**Crystals of space group R3m: computed minimum direct gaps**

The table lists the minimum direct gaps of 13 crystals of space group R3m, which we calculate with LDA in GPAW. We first relax all structures with PBEsol and then run the calculations on them. The column for the mean atomic mass follows from each formula and needs no calculation.

| crystal | mean atomic mass (u) | minimum direct gap (eV) |
|---|---|---|
| KClO3 | 24.51 | 5.0 |
| LiCNO | 12.24 | 4.7 |
| RbLiIBr | 74.80 | 3.1 |
| Mg2SeS | 39.91 | 2.5 |
| CaZnSeS | 54.12 | 1.5 |
| B2PN | 16.65 | 1.5 |
| MgCdSeS | 61.94 | 1.4 |
| GaBP2 | 35.62 | 1.2 |
| CuSbS2 | 62.36 | 1.2 |
| ZnSnSeS | 73.78 | 0.9 |
| Tl3SbSe3 | 138.83 | 0.8 |
| Tl3BiSe3 | 151.29 | 0.6 |
| Tl3AsSe3 | 132.14 | 0.3 |

Crystals with a higher mean atomic mass mostly have a smaller minimum direct gap. A comparison of RbLiIBr and GaBP2 runs against this tendency. RbLiIBr has the higher mean atomic mass of the two (74.80 u against 35.62 u), while its minimum direct gap (3.1 eV) is larger than that of GaBP2 (1.2 eV). For the 3 crystals that contain thallium, the mean minimum direct gap is 0.6 eV, compared with 2.3 eV for the rest. The minimum direct gap changes direction within the series Tl3AsSe3 0.3 eV, Tl3SbSe3 0.8 eV, Tl3BiSe3 0.6 eV, in which one element descends its group.